Distance to the site's neighbours, change in volume per atom and substitution energy of selenium-doped crystals

The table lists the calculated distance to the site's neighbours, change in volume per atom and substitution energy of 6 selenium-doped crystals, obtained with PBEsol in GPAW 26.7.0.

```
crystal   crystal structure                      defect  mean distance to neighbours (Å)  change in volume (%)  substitution energy (eV)
Al2SbAs               P-4m2  Se-doped, cell of 32 atoms                            2.588                   0.2                      0.35
Rb2ICl               P4/mmm  Se-doped, cell of 32 atoms                            3.550                   0.9                      3.02
CsCl              CsCl type  Se-doped, cell of 32 atoms                            3.587                   1.1                      3.43
CuCl            zinc blende  Se-doped, cell of 32 atoms                            2.281                   0.9                      0.67
CsKHCl                 P4mm  Se-doped, cell of 32 atoms                            3.231                   0.1                      3.02
Ga3Sb2As              I-4m2  Se-doped, cell of 30 atoms                            2.618                   1.2                      0.05
```

The highest substitution energy, 3.43 eV, belongs to Se-doped CsCl, the lowest, 0.05 eV, to Se-doped Ga3Sb2As. In most cases the substitution energy is higher where the distance to the site's neighbours is larger. The tendency does not hold for Se-doped Ga3Sb2As and Se-doped CuCl: the distance to the site's neighbours of Se-doped Ga3Sb2As is larger (2.618 Å against 2.281 Å), while its substitution energy is lower (0.05 eV against 0.67 eV). Defect energies are for neutral defects, with atoms exchanged with the pure elements.